Using GPAW and PBEsol, the surface energy, minimum direct gap and ionisation energy were calculated for 6 films with (11-20) faces. The results are tabulated below.

| crystal | crystal structure | film | surface energy (J/m²) | minimum direct gap (eV) | ionisation energy (eV) |
|---|---|---|---|---|---|
| AlGaSbAs(11-20) | R3m | 4.2 Å | 0.5 | 1.522 | 5.2 |
| BeGeAs2(11-20) | R3m | 3.8 Å | 0.7 | 1.295 | 5.4 |
| CaHfO2F2(11-20) | R3m | 7.4 Å | 0.8 | 4.207 | 5.7 |
| GaP(11-20) | wurtzite | 3.8 Å | 0.7 | 2.040 | 5.7 |
| AlP(11-20) | wurtzite | 9.7 Å | 0.9 | 1.824 | 5.8 |
| MgZnSe2(11-20) | R3m | 4.1 Å | 0.4 | 2.730 | 6.1 |

The ionisation energies and surface energies listed here do not follow each other in any evident way. The surface energy is highest for AlP(11-20) and lowest for MgZnSe2(11-20), with values of 0.9 J/m² and 0.4 J/m² respectively.